## Computed minimum direct gap and ionisation energy of films with (001) faces that contain silicon

For 6 films with (001) faces that contain silicon I calculated the minimum direct gap and ionisation energy with LDA, running the calculations in VASP. The results are in the table that follows.

```
crystal        crystal structure                    film  minimum direct gap (eV)  ionisation energy (eV)
SiGeO4(001)              P-42_1m                  11.1 Å                     1.07                     6.6
Si(001)                  diamond         5.4 Å, H-capped                     1.84                     5.5
Si5Se2O8(001)                  –  9 Å, Se at the surface                     2.25                     6.7
Si5S2O8(001)                   –   9 Å, S at the surface                     2.81                     7.2
SiO2(001)               P4_32_12                   5.2 Å                     3.38                     7.9
MgSiO3(001)                 Pnma                   7.1 Å                     3.47                     7.0
```

As a tendency, the ionisation energy and the minimum direct gap rise together in this table. The tendency does not hold for SiGeO4(001) and Si(001). The ionisation energy of SiGeO4(001) is 6.6 eV and that of Si(001) is 5.5 eV, but the minimum direct gap of SiGeO4(001), 1.07 eV, is smaller than the 1.84 eV of Si(001). I find the largest minimum direct gap for MgSiO3(001), 3.47 eV, and the smallest for SiGeO4(001), 1.07 eV.